## Table of minimum direct gaps for crystals of space group Cmmm that contain oxygen

Calculations with PBEsol in FLEUR supply the minimum direct gaps of the 12 crystals of space group Cmmm that contain oxygen shown below. All structures used here were first relaxed with PBE. The column of mean atomic mass is derived from the chemical formulae rather than from the calculations.

| crystal | mean atomic mass (u) | minimum direct gap (eV) |
|---|---|---|
| YSc2Al3O9 | 27 | 2.02 |
| Ti3GeO8 | 29 | 1.42 |
| ScNbO4 | 34 | 2.16 |
| ZrTiO4 | 34 | 2.18 |
| Nb2O5 | 38 | 2.18 |
| TiSnO4 | 38 | 1.57 |
| SiSn3O8 | 43 | 0.89 |
| ZrSnO4 | 46 | 1.93 |
| GeSn3O8 | 46 | 0.51 |
| HfSnO4 | 60 | 2.08 |
| TaBiO4 | 76 | 1.82 |
| Ba2Br2O | 90 | 3.28 |

The values of the minimum direct gap and those of the mean atomic mass vary independently of one another, as far as this table shows. Down one group of the periodic table, with all other elements unchanged, the minimum direct gap rises steadily: TiSnO4 1.57 eV, ZrSnO4 1.93 eV, HfSnO4 2.08 eV.